Crystals of three elements: formation energy, density and volume per atom

We list 13 crystals of three elements in the table below. Each row shows the formation energy, density and volume per atom of one crystal. These values were computed with r2SCAN+rVV10 in VASP 6.6.1.

```
crystal	structure	formation energy (eV/atom)	density (g/cm³)	volume per atom (Å³)
AlBiO3	cubic perovskite	-2.35	9.0	10.479
TiNbC2	P4/mmm	-0.91	6.3	10.807
BAsN2	R3m	-0.16	3.9	12.214
ZrZnCu2	Heusler	-0.25	8.1	14.499
LiPt2Sn	Heusler	-0.63	13.8	15.466
TiWGe	R3m	0.18	10.6	15.848
TaMo3S8	Imm2	-1.10	5.5	18.366
SiHCl2	P2_1/c	-0.90	1.9	22.317
W3Te4S2	P1	-0.36	8.7	23.776
Al4Sb3P	P-43m	-0.30	3.9	26.822
Al3Sb2As	P3m1	-0.31	4.1	27.059
SnPbSe3	R3m	-0.46	6.8	27.454
In2Ge2Te5	P-3m1	-0.23	6.4	29.357
```

The highest density belongs to LiPt2Sn. The lowest density belongs to SiHCl2. Sorting these crystals by density gives no clear pattern in the volume per atom. Density is the mean atomic mass divided by the volume per atom. With mass in u and volume in Å³, multiply by 1.6605 to get g/cm³. The density is almost equal for TiNbC2 (6.3 g/cm³) and In2Ge2Te5 (6.4 g/cm³). The volume per atom is not. It is 10.807 Å³ for TiNbC2 and 29.357 Å³ for In2Ge2Te5.